The minimum optical phonon frequency, Debye temperature and shear modulus of 10 crystals of space group R-3m are listed in the table below. All values were calculated at the PET-OMat-S level with UPET 0.3.1.

```
crystal,min. optical phonon at Γ (cm⁻¹),elastic Debye temperature (K),shear modulus (GPa)
SiC,237,1167,194.8
TiCrC2,138,858,164.8
VMn4Cr2W,119,470,101.5
TaNiSi4,117,421,63.2
CoCu3,84,378,58.8
Ni2Cu2Ir,71,393,88.2
Li4BrCl3,59,347,18.8
Li5BrCl4,51,357,19.0
Ag2SeS,-91,208,19.2
Ge8Te4SeS3,-119,260,28.4
```

Among the crystals considered, SiC has the highest shear modulus, at 194.8 GPa, while the lowest shear modulus, 18.8 GPa, is obtained for Li4BrCl3. On the whole, crystals with a higher shear modulus are found to have a higher Debye temperature. A deviation is observed for Ag2SeS compared with Li4BrCl3. Its shear modulus is higher (19.2 GPa against 18.8 GPa), but its Debye temperature (208 K) is lower than that of Li4BrCl3 (347 K). Likewise, Ge8Te4SeS3 has a higher shear modulus than Li5BrCl4 (28.4 GPa and 19.0 GPa, respectively), yet the Debye temperature of Ge8Te4SeS3 is lower (260 K compared with 357 K). The phonon frequencies are given in the table, with imaginary frequencies shown as negative values. The appearance of an imaginary frequency indicates that the structure is not stable in this form.